Calculated mean nearest-neighbour distances of crystals that contain silver

The table lists the mean nearest-neighbour distances of 9 crystals that contain silver, calculated with PBEsol in the unnamed code. No calculation is needed for the mean atomic mass, which follows from the formula.

| crystal | mean atomic mass (u) | mean nearest-neighbour distance (Å) |
|---|---|---|
| BaAgO2 (P4/mmm) | 69.3 | 2.285 |
| Al2AgAuS4 (I-4) | 60.9 | 2.322 |
| TiAgS2 (P-3m1) | 55.0 | 2.512 |
| CuAgCl2 (R-3m) | 60.6 | 2.555 |
| NiAg (R-3m) | 83.3 | 2.662 |
| AgAu2 (I4/mcm) | 167.3 | 2.689 |
| CuAg4AuSn6 (R-3) | 117.0 | 2.732 |
| Ag3AuPd3Sb (Pmmm) | 120.2 | 2.787 |
| LiIn2Ag (P4/mmm) | 86.1 | 2.998 |

As a tendency, crystals whose mean nearest-neighbour distance is larger also have a higher mean atomic mass. An exception is LiIn2Ag: its mean nearest-neighbour distance is larger than that of AgAu2 (2.998 Å against 2.689 Å), yet its mean atomic mass is lower (86.1 u against 167.3 u). TiAgS2 likewise departs from the trend. With a larger mean nearest-neighbour distance than BaAgO2 (2.512 Å against 2.285 Å), it has a mean atomic mass that is lower, 55.0 u against 69.3 u.